Sheets that contain selenium and their layer spacing and effective hole mass

Each row of the table is one of 13 sheets that contain selenium. The columns give the layer spacing and effective hole mass from r2SCAN+D3(BJ) calculations. VASP 6.6.1 was used for all of them.

```
crystal	form	layer spacing (Å)	hole mass (mₑ)
Pt2Sn2SeS7	2 layers	5.82	1.21
ZrSeS	5 layers	6.03	0.25
Sn3Se2S4	2 layers	6.08	0.38
Zr2Se3S	3 layers	6.13	0.22
WMoSe4	2 layers	6.55	1.28
WTeSe	3 layers	6.70	0.74
AgBiP2Se6	2 layers	6.75	1.14
MoTeSe	4 layers	6.76	0.81
Ga2In2Se3S	2 layers	8.20	3.03
GaInSe2	3 layers	8.28	3.44
In6Se5S	2 layers	8.42	3.67
GaInTeSe	2 layers	8.49	2.64
Ga3In3Te2Se4	2 layers	8.57	2.35
```

The range of the effective hole mass runs from 0.22 mₑ for Zr2Se3S to 3.67 mₑ for In6Se5S. Crystals with a larger effective hole mass mostly have a larger layer spacing as well. This is a tendency, not a strict rule. An exception appears with Pt2Sn2SeS7 and Zr2Se3S. Of the two, Pt2Sn2SeS7 has the larger effective hole mass: 1.21 mₑ versus 0.22 mₑ. Its layer spacing, however, is smaller: 5.82 Å versus 6.13 Å. The 5 crystals that contain indium have a mean effective hole mass of 3.03 mₑ. The others have a mean of 0.75 mₑ.